The table below lists the calculated net spin moments per atom of 10 crystals that contain scandium, obtained with SCAN in VASP. We used crystal structures relaxed earlier with PBEsol. The mean atomic mass in the table requires no calculation, since it follows from the formula.

| crystal | mean atomic mass (u) | net moment per atom (μB) |
|---|---|---|
| ScTiAl2O6 (R3) | 24 | 0.10 |
| Sc2MnSiN4 (P-6m2) | 29 | 0.59 |
| ScFeSb2O6 (R3m) | 44 | 0.50 |
| ScTa2VO8 (Imm2) | 49 | 0.17 |
| ScFeBiSbO6 (R3) | 53 | 0.50 |
| ScCrGa2 (P4/mmm) | 59 | 0.73 |
| ScFeBi2O6 (R3) | 61 | 0.50 |
| SrScFe4Ge4 (C2/m) | 65 | 0.88 |
| GdScTe2 (R-3m) | 114 | 1.78 |
| DyScTe2 (R-3m) | 116 | 1.08 |

The largest net spin moment per atom in the table belongs to GdScTe2 (1.78 μB), and the smallest to ScTiAl2O6 (0.10 μB). Looking down the table, the crystals with a larger net spin moment per atom mostly show a higher mean atomic mass as well. Not every crystal follows this pattern. Compare Sc2MnSiN4 and ScTa2VO8, whose net spin moment per atom values are 0.59 μB and 0.17 μB, respectively. Although the net spin moment per atom of Sc2MnSiN4 is larger, its mean atomic mass (29 u) is lower than that of ScTa2VO8 (49 u). The 5 crystals that contain oxygen have a mean net spin moment per atom of 0.35 μB, compared with 1.01 μB for the rest.